Using HSE06 as implemented in the unnamed plane-wave code, the change in volume per atom, gap between filled and empty levels and distance to the site's neighbours of 7 point defects in crystals that contain aluminium were calculated. The results are shown below.

```
crystal	crystal structure	defect	change in volume (%)	gap between filled and empty levels (eV)	mean distance to neighbours (Å)
SrAl4O7	C2/c	Cd-doped, cell of 48 atoms	2.6	2.23	2.1464
Al4CO4	Cmc2_1	6.25% S	2.3	3.29	2.1935
Sr2TaAlO6	Fm-3m	8.33% S	9.3	4.10	2.4063
Al4In3As7	R3m	P-doped, cell of 42 atoms	-0.5	1.48	2.4331
AlN	wurtzite	Br-doped, cell of 72 atoms	2.8	0.07	2.4493
AlSiP3	Pnma	Sb-doped, cell of 40 atoms	1.6	0.70	2.5145
AlAgTe2	I-42d	Bi-doped, cell of 32 atoms	0.6	0.69	2.8106
```

Among these crystals, Sr2TaAlO6 with 8.33% S has the largest gap between filled and empty levels, at 4.10 eV, and Br-doped AlN the smallest, at 0.07 eV. Where the gap between filled and empty levels is larger, the distance to the site's neighbours is mostly smaller. For Sr2TaAlO6 with 8.33% S (gap between filled and empty levels 4.10 eV, distance to the site's neighbours 2.4063 Å) and Cd-doped SrAl4O7 (gap between filled and empty levels 2.23 eV, distance to the site's neighbours 2.1464 Å), the tendency fails: the larger gap between filled and empty levels belongs to Sr2TaAlO6 with 8.33% S, yet its distance to the site's neighbours is larger. The 3 crystals that contain oxygen have a mean gap between filled and empty levels of 3.21 eV, and the others one of 0.73 eV.